The longitudinal speed of sound, maximum zone-centre phonon frequency without LO shift and Debye temperature of crystals that contain tungsten

The longitudinal speed of sound, maximum zone-centre phonon frequency without LO shift and Debye temperature of 17 crystals that contain tungsten were computed with PET-MAD-S 1.6. UPET was used for all runs, and the table shows the results.

```json
[
  {"crystal": "Nb2W3 (I4/mmm)", "longitudinal speed of sound (km/s)": 4.39, "max. phonon at Γ, no LO shift (cm⁻¹)": 218.4, "elastic Debye temperature (K)": 301},
  {"crystal": "Nb3W5 (Im-3m)", "longitudinal speed of sound (km/s)": 4.44, "max. phonon at Γ, no LO shift (cm⁻¹)": 223.3, "elastic Debye temperature (K)": 304},
  {"crystal": "HfWS4 (Pc)", "longitudinal speed of sound (km/s)": 4.87, "max. phonon at Γ, no LO shift (cm⁻¹)": 442.9, "elastic Debye temperature (K)": 307},
  {"crystal": "NbW3 (Cmmm)", "longitudinal speed of sound (km/s)": 4.52, "max. phonon at Γ, no LO shift (cm⁻¹)": 201.1, "elastic Debye temperature (K)": 323},
  {"crystal": "TaWMo2As6 (Cm)", "longitudinal speed of sound (km/s)": 4.55, "max. phonon at Γ, no LO shift (cm⁻¹)": 294.8, "elastic Debye temperature (K)": 345},
  {"crystal": "HfWC (P3m1)", "longitudinal speed of sound (km/s)": 5.05, "max. phonon at Γ, no LO shift (cm⁻¹)": 632.0, "elastic Debye temperature (K)": 377},
  {"crystal": "TiWGe2 (P4mm)", "longitudinal speed of sound (km/s)": 5.16, "max. phonon at Γ, no LO shift (cm⁻¹)": 346.1, "elastic Debye temperature (K)": 393},
  {"crystal": "NbWPC (Pmma)", "longitudinal speed of sound (km/s)": 5.72, "max. phonon at Γ, no LO shift (cm⁻¹)": 778.8, "elastic Debye temperature (K)": 400},
  {"crystal": "TaWGe4 (P4/mmm)", "longitudinal speed of sound (km/s)": 5.34, "max. phonon at Γ, no LO shift (cm⁻¹)": 246.2, "elastic Debye temperature (K)": 445},
  {"crystal": "InWO4 (Cmmm)", "longitudinal speed of sound (km/s)": 6.41, "max. phonon at Γ, no LO shift (cm⁻¹)": 867.4, "elastic Debye temperature (K)": 469},
  {"crystal": "W4C3 (Cmmm)", "longitudinal speed of sound (km/s)": 6.01, "max. phonon at Γ, no LO shift (cm⁻¹)": 755.6, "elastic Debye temperature (K)": 493},
  {"crystal": "TiWSi2Ge2 (F222)", "longitudinal speed of sound (km/s)": 6.10, "max. phonon at Γ, no LO shift (cm⁻¹)": 372.1, "elastic Debye temperature (K)": 506},
  {"crystal": "TiWO4 (Cmmm)", "longitudinal speed of sound (km/s)": 6.89, "max. phonon at Γ, no LO shift (cm⁻¹)": 693.2, "elastic Debye temperature (K)": 518},
  {"crystal": "Zr2W3N5 (P-6m2)", "longitudinal speed of sound (km/s)": 6.12, "max. phonon at Γ, no LO shift (cm⁻¹)": 613.5, "elastic Debye temperature (K)": 523},
  {"crystal": "W2MoSi3Ge3 (Cm)", "longitudinal speed of sound (km/s)": 6.24, "max. phonon at Γ, no LO shift (cm⁻¹)": 393.7, "elastic Debye temperature (K)": 529},
  {"crystal": "WMoP3N (Cm)", "longitudinal speed of sound (km/s)": 6.33, "max. phonon at Γ, no LO shift (cm⁻¹)": 708.4, "elastic Debye temperature (K)": 533},
  {"crystal": "CrW2O9 (Cmmm)", "longitudinal speed of sound (km/s)": 7.62, "max. phonon at Γ, no LO shift (cm⁻¹)": 920.7, "elastic Debye temperature (K)": 614}
]
```

The highest longitudinal speed of sound belongs to CrW2O9, at 7.62 km/s. The lowest belongs to Nb2W3, at 4.39 km/s. In general, a higher Debye temperature goes with a higher longitudinal speed of sound. Compare Zr2W3N5 with InWO4. The Debye temperature is 523 K for Zr2W3N5 and 469 K for InWO4. The longitudinal speed of sound is 6.12 km/s for Zr2W3N5 and 6.41 km/s for InWO4, so it is lower for the crystal with the higher Debye temperature. W2MoSi3Ge3 and TiWO4 form one more exception. The Debye temperature is higher for W2MoSi3Ge3 (529 K) than for TiWO4 (518 K). The longitudinal speed of sound, however, is lower for W2MoSi3Ge3. It is 6.24 km/s, compared with 6.89 km/s for TiWO4. The mean longitudinal speed of sound is 6.97 km/s for the 3 crystals that contain oxygen, and 5.35 km/s for the others.